The following distance to the site's neighbours, maximum gap near the Fermi level and maximum atomic spin moment values were obtained from unnamed-code calculations with PBEsol. The set comprised 10 titanium-doped crystals that contain oxygen.

| crystal | crystal structure | defect | mean distance to neighbours (Å) | max. gap near the Fermi level (eV) | max. spin moment of an atom (μB) |
|---|---|---|---|---|---|
| TaNbO5 | P1 | Ti-doped, cell of 42 atoms | 1.914 | 2.7 | 0.08 |
| Ta3NbN4O4 | Cm | Ti-doped, cell of 48 atoms | 2.019 | 1.9 | 0.09 |
| LiTaO3 | R3c | Ti-doped, cell of 40 atoms | 1.969 | 3.5 | 0.12 |
| Ba2LaTaO6 | R-3 | Ti-doped, cell of 40 atoms | 1.974 | 3.3 | 0.13 |
| LaYNb2O8 | C2 | Ti-doped, cell of 24 atoms | 1.862 | 3.5 | 0.13 |
| BaMoO4 | I4_1/a | Ti-doped, cell of 24 atoms | 1.818 | 3.5 | 0.42 |
| Sc2AlInO6 | R3 | Ti-doped, cell of 40 atoms | 2.069 | 3.7 | 0.62 |
| YCuO2 | R-3m | Ti-doped, cell of 28 atoms | 2.069 | 2.1 | 0.64 |
| Y2O3 | P-3m1 | Ti-doped, cell of 45 atoms | 2.357 | 3.6 | 0.69 |
| MgO | rock salt | Ti-doped, cell of 54 atoms | 2.147 | 4.6 | 1.32 |

The upper end of the maximum atomic spin moment range was 1.32 μB, for Ti-doped MgO. The lower end was 0.08 μB, for Ti-doped TaNbO5. In most cases, the crystals with the larger distance to the site's neighbours also showed the larger maximum atomic spin moment.

Ti-doped Ta3NbN4O4 and Ti-doped BaMoO4 went against this trend. Ti-doped Ta3NbN4O4 had the larger distance to the site's neighbours of the two (2.019 Å against 1.818 Å), yet its maximum atomic spin moment was smaller: 0.09 μB against 0.42 μB. The mean maximum atomic spin moment was 0.10 μB among the 4 crystals that contain tantalum and 0.64 μB among the rest.